**Effective electron mass and minimum direct gap of crystals of three elements**

Here we have 15 crystals of three elements, and for each one the table lists the effective electron mass and minimum direct gap, which we calculated with BLYP in SIESTA 5.4.2. One thing to keep in mind: the structures were relaxed beforehand with a different method, PBE.

| crystal | electron mass (mₑ) | minimum direct gap (eV) |
|---|---|---|
| Zn4CdO5 (R3m) | 0.099 | 0.317 |
| MgZn4O5 (R3m) | 0.204 | 1.232 |
| Al4P3N (R3m) | 0.206 | 0.534 |
| ScInN2 (P3m1) | 0.209 | 1.254 |
| Lu2Ge2O5 (P-3m1) | 0.432 | 1.140 |
| TaSbO5 (Pm) | 0.448 | 1.366 |
| HfSn3F10 (Pmmm) | 0.450 | 2.569 |
| GaBO3 (R-3c) | 0.548 | 3.690 |
| K3As5O9 (P31m) | 0.665 | 3.123 |
| Mg3PbS4 (R3m) | 0.844 | 1.776 |
| AlBO3 (R-3c) | 0.879 | 6.139 |
| Zr3Si3N8 (R3) | 1.003 | 2.453 |
| Al3B5N8 (C2) | 1.059 | 2.995 |
| Cs3Sb2Cl9 (P321) | 1.071 | 2.542 |
| Tl3As5O9 (P31m) | 1.181 | 3.093 |

Among these crystals, AlBO3 has the largest minimum direct gap, 6.139 eV, while Zn4CdO5 has the smallest, 0.317 eV. If you sort by effective electron mass, you'll see that the minimum direct gap mostly goes up along with it, so a larger effective electron mass tends to come with a larger minimum direct gap. If you compare Cs3Sb2Cl9 with GaBO3, it goes against the trend. Cs3Sb2Cl9 has the larger effective electron mass (1.071 mₑ against 0.548 mₑ), and still its minimum direct gap (2.542 eV) is smaller than that of GaBO3 (3.690 eV). Take the 3 crystals that contain boron. Their mean minimum direct gap is 4.275 eV. For the remaining crystals it's 1.783 eV.